Table contents: density and lattice parameter b of 17 crystals of space group P1 that contain sulfur, from PET-OMat-S+D3(BJ) calculations performed with UPET.

| crystal | density (g/cm³) | b (Å) |
|---|---|---|
| ZnCdAsPS6 | 3.725 | 6.127 |
| GeSeS | 4.143 | 6.268 |
| W4Se3S5 | 8.462 | 6.391 |
| SnSeS | 5.243 | 6.506 |
| Ga3InS6 | 3.853 | 6.528 |
| GaIn3S6 | 4.069 | 6.759 |
| InCuSeS | 5.327 | 6.905 |
| In2Cu2TeSeS2 | 5.483 | 7.030 |
| InCuTeS | 5.619 | 7.146 |
| ZrHfS4 | 5.084 | 7.245 |
| MgZn2HgSe2S2 | 5.156 | 8.067 |
| Mg3Zn3Hg2Se4S4 | 4.891 | 8.115 |
| Mg5ZnHg2Se4S4 | 4.387 | 8.197 |
| In4Sb4Te10SeS | 6.527 | 8.508 |
| Bi6Sb2Te10SeS | 7.369 | 8.629 |
| Zn10TeSe3S6 | 4.752 | 8.741 |
| Zn10Te3SeS6 | 4.910 | 8.867 |

The lattice parameter b ranges from 6.127 Å for ZnCdAsPS6 to 8.867 Å for Zn10Te3SeS6. Lattice parameter b varies independently of density across the listed crystals, as far as the table shows. Despite similar density (5.243 g/cm³ for SnSeS, 5.156 g/cm³ for MgZn2HgSe2S2), the lattice parameter b differs markedly: 6.506 Å against 8.067 Å.